Net spin moment per atom, density of states near the Fermi level and work function of films with (100) faces

For 8 films with (100) faces we compute the net spin moment per atom, density of states near the Fermi level and work function with LDA, using CP2K, and collect the results in the table below. We take the crystal structures from relaxations carried out beforehand with PBE.

| crystal | crystal structure | film | net moment per atom (μB) | DOS within 0.2 eV of the Fermi level (states/eV per atom) | work function (eV) |
|---|---|---|---|---|---|
| Mn2FeSn(100) | Ama2 | 4.3 Å | 2.410 | 1.072 | 4.43 |
| FeNi(100) | C2/m | 8.2 Å | 1.729 | 1.099 | 4.93 |
| Mn2FeGe(100) | Ama2 | 4.2 Å | 2.264 | 0.974 | 4.17 |
| FeNi6(100) | C2/m | 4.1 Å | 1.064 | 1.612 | 4.90 |
| ZrCoH3(100) | Cmcm | 3.5 Å | 0.233 | 0.420 | 4.04 |
| VO2(100) | rutile | 9.2 Å | 0.328 | 0.434 | 6.22 |
| CaMnSi(100) | P4/nmm | 7.9 Å | 0.734 | 0.631 | 3.35 |
| CaMnBi2(100) | P4/nmm | 4.6 Å | 1.045 | 0.731 | 4.18 |

A higher density of states near the Fermi level tends to go with a larger net spin moment per atom in this table. One exception concerns FeNi6(100) and Mn2FeSn(100): FeNi6(100) has the higher density of states near the Fermi level, 1.612 states/eV per atom compared with 1.072 states/eV per atom, but its net spin moment per atom, 1.064 μB, is smaller than the 2.410 μB of Mn2FeSn(100). FeNi6(100) shows the highest density of states near the Fermi level in the table (1.612 states/eV per atom), while ZrCoH3(100) shows the lowest (0.420 states/eV per atom). If we separate the 4 crystals that contain iron from the rest, their mean density of states near the Fermi level is 1.189 states/eV per atom, against 0.554 states/eV per atom for the remainder.